### Table: degree of spin polarisation near the Fermi level and maximum atomic spin moment of crystals of the CsCl type

We calculated degree of spin polarisation near the Fermi level and maximum atomic spin moment for 7 crystals of the CsCl type. The method was r2SCAN and the program was VASP 6.6.1. The results are collected in the table below. The mean atomic mass is not a calculated result. It follows directly from the formula of each crystal.

```
crystal,mean atomic mass (u),degree of spin polarisation (%),max. spin moment of an atom (μB)
IrRu,147,24.8,1.4
CoPb,133,6.5,1.3
ErMg,96,56.2,2.8
CoSn,89,40.5,1.1
CoGe,66,30.8,1.0
MnZn,60,42.3,3.9
MnCo,57,81.8,3.1
```

Of all the crystals here, MnCo has the highest degree of spin polarisation near the Fermi level, with 81.8 %. The lowest degree of spin polarisation near the Fermi level is found for CoPb, with 6.5 %. For most crystals here, the mean atomic mass and the degree of spin polarisation near the Fermi level change in opposite directions. A higher mean atomic mass usually comes with a lower degree of spin polarisation near the Fermi level. Not every pair fits. Compare ErMg (mean atomic mass 96 u, degree of spin polarisation near the Fermi level 56.2 %) with CoGe (mean atomic mass 66 u, degree of spin polarisation near the Fermi level 30.8 %). The mean atomic mass is higher for ErMg, and yet the degree of spin polarisation near the Fermi level is higher. Down the group, the degree of spin polarisation near the Fermi level changes without a consistent direction: CoGe 30.8 %, CoSn 40.5 %, CoPb 6.5 %.